**Results for point defects in crystals that contain lead: maximum shift of a host atom, maximum gap near the Fermi level and defect formation energy**

This table lists the maximum shift of a host atom, maximum gap near the Fermi level and defect formation energy of 9 point defects in crystals that contain lead, as calculated with rVV10 in the unnamed code.

| crystal | crystal structure | defect | max. shift of a host atom (Å) | max. gap near the Fermi level (eV) | defect formation energy (eV) |
|---|---|---|---|---|---|
| PbBr2 | P3m1 | Pb interstitial, cell of 37 atoms | 1.185 | 1.610 | 5.023 |
| CdPbSeS | R3m | Pb vacancy, cell of 27 atoms | 0.427 | 1.145 | 2.268 |
| PbO | Pbcm | Pb vacancy, cell of 31 atoms | 1.637 | 0.987 | 3.491 |
| SnPbO2 | I-4m2 | Pb vacancy, cell of 31 atoms | 0.217 | 0.781 | 2.718 |
| Ge2SnPbSe4 | Pm | Ge vacancy (site 1 of 2), cell of 31 atoms | 0.391 | 0.474 | 1.532 |
| PbSnS2 | Amm2 | S vacancy (5-fold site), cell of 23 atoms | 0.442 | 0.403 | 2.231 |
| CdPbPF | P4/nmm | Cd-on-Pb antisite, cell of 32 atoms | 0.141 | 0.257 | 0.823 |
| PbBi2Te4 | R-3m | Pb-on-Te antisite (3-fold site), cell of 28 atoms | 0.119 | 0.253 | 1.226 |
| PbSb4Te7 | P-3m1 | Sb vacancy (site 2 of 2), cell of 35 atoms | 0.220 | 0.246 | 1.827 |

Of all entries, the Pb interstitial in PbBr2 has the highest defect formation energy, at 5.023 eV, and the Cd-on-Pb antisite in CdPbPF the lowest, at 0.823 eV. Defect formation energy and maximum gap near the Fermi level tend to rise together here: a larger maximum gap near the Fermi level mostly comes with a higher defect formation energy. The Cd-on-Pb antisite in CdPbPF and the Sb vacancy in PbSb4Te7 go against this tendency. The maximum gap near the Fermi level of the Cd-on-Pb antisite in CdPbPF is larger (0.257 eV against 0.246 eV), but its defect formation energy is lower (0.823 eV against 1.827 eV). Defect energies refer to neutral defects and to atoms exchanged with the pure elements.